## Calculated maximum atomic spin moment, density of states near the Fermi level and surface energy of films that contain cobalt

The table lists the maximum atomic spin moment, density of states near the Fermi level and surface energy of 14 films that contain cobalt, as calculated with LDA in VASP.

```
crystal           crystal structure    film  max. spin moment of an atom (μB)  DOS within 0.2 eV of the Fermi level (states/eV per atom)  surface energy (J/m²)
CoRh(100)                      Pmmn   9.1 Å                             1.712                                                      1.732                  3.070
FeCoNi(010)                    Imm2   3.5 Å                             2.577                                                      1.617                  3.051
TiFeCoRe(110)                  P4mm   6.2 Å                             1.402                                                      1.519                  2.829
CoIr(11-20)                    R-3m   5.2 Å                             1.478                                                      1.493                  3.306
Co3Cu2(001)                    Immm   6.1 Å                             1.668                                                      1.423                  3.279
CoNi2Pd3(100)                  C2/m  12.8 Å                             1.882                                                      1.357                  1.838
FeCo2Pt(010)                   C2/m   6.4 Å                             2.824                                                      1.295                  2.777
Co2Ni2Pd(110)                  I4mm   7.1 Å                             1.860                                                      1.290                  2.554
CoPd(10-10)                   P-3m1   6.8 Å                             1.830                                                      1.223                  2.105
Fe3CoNiPt(11-20)               P3m1   7.9 Å                             2.712                                                      1.113                  2.606
CoAg(11-20)                 WC type   7.9 Å                             1.641                                                      1.057                  1.335
CrCoAs(100)                  P4/nmm   8.8 Å                             2.720                                                      1.056                  2.170
FeCo(110)                 CsCl type   3.9 Å                             2.647                                                      0.847                  2.745
In2CoNi(110)                 P4/mmm   6.5 Å                             0.214                                                      0.810                  1.306
```

Crystals with a higher surface energy mostly have a higher density of states near the Fermi level as well. An exception is seen for FeCo(110) and CoNi2Pd3(100): FeCo(110) has the higher surface energy of the two (2.745 J/m² against 1.838 J/m²), yet its density of states near the Fermi level is lower (0.847 states/eV per atom against 1.357 states/eV per atom).